Volume per atom and density of crystals that contain cadmium

The table lists the volume per atom and density of 9 crystals that contain cadmium, calculated with PBE in VASP. Values of the mean atomic mass were obtained from the formula, not from the calculations.

| crystal | structure | volume per atom (Å³) | density (g/cm³) | mean atomic mass (u) |
|---|---|---|---|---|
| KCd2 | rutile | 54.03 | 2.7 | 87.97 |
| NaInCd | P-6m2 | 25.96 | 5.3 | 83.41 |
| BeCdS4 | P1 | 19.15 | 3.6 | 41.61 |
| CdCl3 | R-3m | 27.57 | 3.3 | 54.69 |
| Mg3CdTe2 | P6/mmm | 31.55 | 3.9 | 73.42 |
| ScCd2 | rutile | 33.02 | 4.5 | 89.93 |
| CdS4 | P6/mmm | 25.69 | 3.1 | 48.13 |
| InCdS3O4 | P-43m | 17.33 | 4.1 | 43.05 |
| Cd2Te | CdI2 type | 28.58 | 6.8 | 117.47 |

The largest volume per atom in the table is found for KCd2, with 54.03 Å³. The smallest volume per atom is that of InCdS3O4, with 17.33 Å³. In general, the mean atomic mass is higher where the volume per atom is larger. Although the volume per atom of KCd2 (54.03 Å³) is larger than that of Cd2Te (28.58 Å³), the mean atomic mass of KCd2 (87.97 u) is lower than that of Cd2Te (117.47 u). The 3 crystals that contain sulfur have a mean volume per atom of 20.72 Å³, compared with 33.45 Å³ for the others. A similar volume per atom does not imply a similar mean atomic mass, as seen for NaInCd (25.96 Å³, 83.41 u) and CdS4 (25.69 Å³, 48.13 u).

Volumes calculated with PBE tend to exceed measured values slightly, so the densities are slightly underestimated.